Calculated band gap and ionisation energy of films that contain oxygen

The following table holds calculated band gap and ionisation energy for 16 films that contain oxygen. VASP 6.6.1 was used with LDA for all of them. These calculations start from structures relaxed with PBEsol.

```
crystal         crystal structure                     film  band gap (eV)  ionisation energy (eV)
HfTiO4(001)                  P2_1                   15.1 Å            2.5                   4.777
AlGaO3(100)                  C2/m                    5.8 Å            3.1                   7.170
Ta2O5(010)                   Cmmm                    6.5 Å            1.8                   5.943
HfSiO4(010)                  Cmmm                   13.0 Å            1.4                   7.544
SnSiO4(010)                  Cmmm                   12.9 Å            1.5                   7.601
GeO2(0001)                 P3_221                    7.6 Å            2.7                   8.540
MgO(110)                rock salt                   14.9 Å            2.1                   4.968
ScAl2InO6(010)             P2_1/c                    7.7 Å            2.3                   6.616
Li2TaNbO6(010)               Amm2                   13.1 Å            3.3                   7.997
Al2O3(0001)                P3_121                    8.3 Å            3.4                   7.283
Si2N2O(010)                Cmc2_1                    8.3 Å            2.9                   6.829
ZrO2(001)                  P2_1/c                    7.8 Å            3.8                   7.467
SnO2(100)                P4_2/mnm                    7.2 Å            1.6                   8.297
Ti3SeO5(001)                    –  14 Å, Se at the surface            1.5                   6.824
Sc2O3(0001)                  R-3c                    4.7 Å            2.5                   4.284
SrO(110)                rock salt                    9.1 Å            1.7                   3.380
```

The ionisation energy does not tell us much about the band gap here. The band gap ranges from 1.4 eV for HfSiO4(010) to 3.8 eV for ZrO2(001).